### Data on volume per atom and formation energy for crystals of space group I-42m

This table contains calculated volume per atom and formation energy for 7 crystals of space group I-42m. Method: WC. Program: SIESTA 5.4.2. Unlike the other quantities, the mean atomic mass requires no calculation beyond the formula.

| crystal | volume per atom (Å³) | mean atomic mass (u) | formation energy (eV/atom) |
|---|---|---|---|
| LiScRu2O6 | 10.8 | 35 | −1.725 |
| BeHg3O4 | 13.9 | 84 | −0.938 |
| KScRu2O6 | 11.3 | 38 | −1.742 |
| MgZn2CdO4 | 12.9 | 41 | −1.674 |
| NaScRu2O6 | 10.9 | 37 | −1.736 |
| Mg3BeO4 | 10.7 | 18 | −2.653 |
| RbScRu2O6 | 11.5 | 43 | −1.690 |

The highest formation energy in the table belongs to BeHg3O4 (−0.938 eV/atom), the lowest formation energy to Mg3BeO4 (−2.653 eV/atom). A larger volume per atom mostly goes with a higher formation energy in this set. Against the trend, KScRu2O6, although its volume per atom (11.3 Å³) is larger than that of LiScRu2O6 (10.8 Å³), has a formation energy of −1.742 eV/atom, which is lower than the −1.725 eV/atom of LiScRu2O6. Although LiScRu2O6 and Mg3BeO4 are close in volume per atom, at 10.8 Å³ and 10.7 Å³, they differ clearly in formation energy, at −1.725 eV/atom and −2.653 eV/atom. Down the group, the formation energy neither rises nor falls throughout: LiScRu2O6 −1.725 eV/atom, NaScRu2O6 −1.736 eV/atom, KScRu2O6 −1.742 eV/atom, RbScRu2O6 −1.690 eV/atom.